Values of lattice parameter a, Fermi velocity and elastic constant C11 were calculated for 7 crystals with the fluorite structure using LDA in SIESTA and are tabulated here.

| crystal | a (Å) | mean Fermi velocity (×10⁵ m/s) | C11 (GPa) |
|---|---|---|---|
| ZrSe2 | 6.4853 | 3.272 | 173.41 |
| NiSi2 | 5.3625 | 6.770 | 205.47 |
| IrSn2 | 6.3102 | 7.579 | 207.55 |
| IrSi2 | 5.6521 | 8.277 | 213.30 |
| PtPb2 | 6.6794 | 8.915 | 131.18 |
| PtSn2 | 6.4397 | 9.360 | 150.81 |
| AuSb2 | 6.7522 | 11.338 | 108.99 |

Ranked by lattice parameter a, the crystals largely fall in the reverse order in elastic constant C11, but the match is not exact. The tendency does not hold for ZrSe2 and PtSn2. Although ZrSe2 has a larger lattice parameter a (6.4853 Å against 6.4397 Å), its elastic constant C11 is higher (173.41 GPa against 150.81 GPa). Across the table, IrSi2 is at the top end of the elastic constant C11 range with 213.30 GPa, and AuSb2 is at the bottom end with 108.99 GPa.